Listed here are the maximum zone-centre phonon frequency without LO shift and volume per atom of 17 crystals of three elements, as obtained from r2SCAN calculations run in GPAW. Mind that the mean atomic mass is not calculated here. It is fixed by the chemical formula.

| crystal | structure | max. phonon at Γ, no LO shift (cm⁻¹) | volume per atom (Å³) | mean atomic mass (u) |
|---|---|---|---|---|
| KLiTe2 | P6_3/mmc | 200 | 35.2 | 75.31 |
| KInSe2 | P-4m2 | 220 | 34.8 | 77.97 |
| Ca3AsI3 | Pm-3m | 183 | 34.6 | 82.27 |
| ZnCd2Te3 | Imm2 | 171 | 32.6 | 112.17 |
| Ga2InSb3 | P3m1 | 216 | 30.8 | 103.26 |
| NaGaTe2 | I4/mcm | 234 | 29.0 | 86.98 |
| Pb4Se3S | P4/mmm | 174 | 28.7 | 137.22 |
| BaAlSi | P-6m2 | 414 | 28.0 | 64.13 |
| Al2SbAs | P3m1 | 359 | 26.1 | 62.66 |
| MgHg2S3 | P3m1 | 347 | 25.1 | 86.94 |
| BaHCl | P6_3/mmc | 913 | 23.5 | 57.93 |
| NaBeSb | P6_3/mmc | 532 | 23.1 | 51.25 |
| Al2AsP | P3m1 | 444 | 21.7 | 39.96 |
| NaCuS | P4/nmm | 268 | 16.7 | 39.53 |
| Li2CdGe | Heusler | 329 | 16.4 | 49.73 |
| LiAl2Ir | Heusler | 455 | 13.6 | 63.28 |
| Al2CoIr | Heusler | 362 | 12.5 | 76.28 |

There is a tendency for the maximum zone-centre phonon frequency without LO shift to be lower when the volume per atom is larger. The tendency does not hold for BaAlSi and NaCuS. With 28.0 Å³ against 16.7 Å³, BaAlSi has the larger volume per atom, but with 414 cm⁻¹ against 268 cm⁻¹, its maximum zone-centre phonon frequency without LO shift is higher. Likewise, BaHCl does not follow the tendency when set beside Al2CoIr. Although BaHCl has a larger volume per atom than Al2CoIr (23.5 Å³ and 12.5 Å³), its maximum zone-centre phonon frequency without LO shift is higher, at 913 cm⁻¹ against 362 cm⁻¹ for Al2CoIr. No crystal in the table exceeds the maximum zone-centre phonon frequency without LO shift of BaHCl, which is 913 cm⁻¹, and none falls below that of ZnCd2Te3, which is 171 cm⁻¹.